We calculated the volume per atom, density and formation energy of 21 crystals that contain titanium with PBEsol, using VASP 6.6.1. The values are collected below.

```
crystal,structure,volume per atom (Å³),density (g/cm³),formation energy (eV/atom)
TiSiO4,Cc,20.60,1.9,-2.9617
TiSiO4,P6_3,20.60,1.9,-2.9624
K8TiPbO8,P1,19.69,3.3,-1.7318
KZrTiSnO6,Cm,19.82,3.3,-2.3884
NaTi2AsC,P4mm,19.03,3.6,-0.3360
Ti2Al5Ni,P2,15.04,4.0,-0.2406
Ca2TiGeAs4,I-4,24.42,4.3,-0.5596
ZrTi7Si8,Amm2,14.72,4.6,-0.6085
La2TiFeS6,Fm-3m,18.74,5.1,-1.4294
TiNbSe4,Cmmm,22.32,5.7,-0.8339
NaLaTiSnO6,P4mm,12.41,5.7,-2.6743
TiZn,R-3m,15.15,6.2,-0.0500
HfTiGe2O8,Immm,10.44,6.6,-2.5506
ZrTiCu2,P4mm,15.42,7.2,-0.0706
Eu2TiSnO6,P4/mmm,12.54,7.5,-2.7581
HfTiTa2Si4,R3m,16.94,8.6,-0.3179
Ti2Nb2CoRu3,Fmmm,14.55,9.2,-0.3934
TiPb3O6,P4/mmm,13.62,9.3,-1.6002
ZrHf6TiO16,Amm2,10.77,9.4,-3.5563
TiOsAs,P31m,14.95,11.6,-0.5159
Ti2Ta2NbRu5,P4/mmm,15.00,11.7,-0.4680
```

Crystals that contain niobium (3 of them) average 8.9 g/cm³ in density, compared with 5.8 g/cm³ for the remaining entries. There is a general tendency for the volume per atom to be smaller in crystals where the density is higher. An exception appears with Ti2Ta2NbRu5, whose density of 11.7 g/cm³ exceeds that of HfTiGe2O8 (6.6 g/cm³). Its volume per atom, 15.00 Å³, is nevertheless larger than that of HfTiGe2O8, 10.44 Å³. Mean atomic mass explains why Ti2Ta2NbRu5 is denser than HfTiGe2O8. It is 105.59 u for Ti2Ta2NbRu5 and 41.63 u for HfTiGe2O8, a large enough gap to offset the larger volume per atom of Ti2Ta2NbRu5. These calculations say nothing about whether each crystal can be made. Some of them have never been more than hypothetical.